# Band gap and minimum optical phonon frequency for a set of crystals that contain strontium

Calculated values of the band gap and minimum optical phonon frequency follow for 11 crystals that contain strontium. The method is r2SCAN, and the program is the unnamed code.

<table>
<tr><th>crystal</th><th>structure</th><th>band gap (eV)</th><th>min. optical phonon at Γ (cm⁻¹)</th></tr>
<tr><td>Sr2LaNbO6</td><td>Fm-3m</td><td>3.62</td><td>-209.15</td></tr>
<tr><td>SrMoTeO6</td><td>P312</td><td>1.16</td><td>-204.23</td></tr>
<tr><td>Sr2ScNbO6</td><td>Fm-3m</td><td>3.27</td><td>-151.22</td></tr>
<tr><td>Sr3Bi2O8</td><td>R-3m</td><td>1.73</td><td>-123.13</td></tr>
<tr><td>SrZn2O3</td><td>Cmmm</td><td>0.78</td><td>-97.80</td></tr>
<tr><td>Sr2ZrHfO6</td><td>I4/m</td><td>4.44</td><td>-79.26</td></tr>
<tr><td>SrSn3</td><td>Cu3Au type</td><td>0.00</td><td>-65.61</td></tr>
<tr><td>SrAg2Si2</td><td>I4/mmm</td><td>0.00</td><td>86.63</td></tr>
<tr><td>SrAl2Ga2</td><td>P-3m1</td><td>0.00</td><td>98.04</td></tr>
<tr><td>SrMg2Si2</td><td>P-3m1</td><td>0.00</td><td>118.35</td></tr>
<tr><td>SrB6</td><td>Pm-3m</td><td>0.00</td><td>168.11</td></tr>
</table>

Averaged over the 6 crystals that contain oxygen, the band gap is 2.50 eV. Averaged over the others, it is 0.00 eV. A larger band gap generally goes with a lower minimum optical phonon frequency. Sr2ZrHfO6 and SrMoTeO6 run against this tendency. Sr2ZrHfO6 has the larger band gap, 4.44 eV against 1.16 eV, but its minimum optical phonon frequency, -79.26 cm⁻¹, is higher than the -204.23 cm⁻¹ of SrMoTeO6.

Negative values in the phonon table are to be read as imaginary frequencies. They indicate that this form of the structure is not stable.